This table collects 6 crystals of space group I-42m together with their volume per atom and density. The values come from calculations with PET-MAD-S 1.6, run in UPET 0.3.1.

| crystal | volume per atom (Å³) | density (g/cm³) |
|---|---|---|
| Cs3VO4 | 25.7 | 4.154 |
| ZnGa2S4 | 20.8 | 3.796 |
| TiCu2HgTe4 | 29.0 | 6.335 |
| Ag3AsS4 | 22.8 | 4.790 |
| CdCu2GeS4 | 19.8 | 4.622 |
| HfTi3O8 | 10.2 | 6.097 |

In this table, the volume per atom and the density are not related in any clear way. The density of a crystal follows from two numbers: the mean atomic mass and the volume per atom. Dividing the first (in u) by the second (in Å³) and multiplying by 1.6605 gives g/cm³. The density runs from 3.796 g/cm³ for ZnGa2S4 up to 6.335 g/cm³ for TiCu2HgTe4.